Each row gives band gap, electron affinity, ionisation energy and mean nearest-neighbour distance for one of 12 films with (001) faces that contain selenium. The numbers were calculated with r2SCAN, using VASP.

```
crystal         crystal structure    film  band gap (eV)  electron affinity (eV)  ionisation energy (eV)  mean nearest-neighbour distance (Å)
CaSe(001)               rock salt   5.9 Å          2.940                     2.2                    5.13                                2.924
BaSe(001)               rock salt   6.7 Å          2.581                     1.8                    4.39                                3.210
Cs2Se(001)                   Pnma  16.0 Å          2.071                     0.8                    2.88                                3.533
RbBSe3(001)                P2_1/c   8.9 Å          1.957                     2.8                    4.80                                2.308
LuAgSe2(001)           P2_12_12_1  20.1 Å          1.648                     4.4                    6.08                                2.674
Pb3TeSe2(001)                Immm  13.2 Å          1.208                     3.6                    4.79                                2.941
PbSe(001)               rock salt   9.3 Å          1.075                     3.6                    4.63                                2.988
KHgSe(001)                   C2/m  14.5 Å          1.067                     2.4                    3.44                                2.941
Pb4TeSe2S(001)               C2/m  21.3 Å          0.928                     4.3                    5.24                                2.915
PtSnSe(001)                 P2_13   9.5 Å          0.603                     4.6                    5.25                                2.503
Pb3Se2S(001)                 Immm  19.2 Å          0.524                     4.1                    4.61                                2.949
RhPSe(001)                  P2_13  11.6 Å          0.267                     4.9                    5.18                                2.299
```

Where the electron affinity is larger, the band gap is usually smaller. An example against the trend: LuAgSe2(001) has an electron affinity of 4.4 eV, KHgSe(001) one of 2.4 eV. The band gap of LuAgSe2(001) is 1.648 eV, which is larger than 1.067 eV for KHgSe(001). Another exception is CaSe(001) compared with Cs2Se(001). The larger electron affinity belongs to CaSe(001), with 2.2 eV versus 0.8 eV for Cs2Se(001). The band gap of CaSe(001) is still larger, at 2.940 eV versus 2.071 eV for Cs2Se(001). Of all entries, CaSe(001) has the largest band gap, 2.940 eV. RhPSe(001) has the smallest one, 0.267 eV.